## Sheets that contain cadmium: interlayer binding energy and band gap

This section reports calculated values of the interlayer binding energy and band gap for 7 sheets that contain cadmium. All calculations were carried out in VASP at the PBE+D3(BJ) level.

| crystal | form | binding energy of the two layers (J/m²) | band gap (eV) |
|---|---|---|---|
| CdF2 | turned 180°, F over Cd | 0.300 | 3.2 |
| Sc2CdSe4 | parallel, Se over a deeper Se | 0.285 | 1.3 |
| Cd2PCl | turned 180°, Cd over Cl | 0.273 | 0.0 |
| CdI2 | turned 180°, I over a deeper I | 0.213 | 2.3 |
| Cd2AsBr | turned 180°, Cd over Cd | 0.189 | 0.0 |
| AlInCdS4 | turned 180°, S over S | 0.173 | 0.9 |
| CdCl2 | turned 180°, Cl over Cl | 0.120 | 3.8 |

No clear relation between interlayer binding energy and band gap can be seen in this table.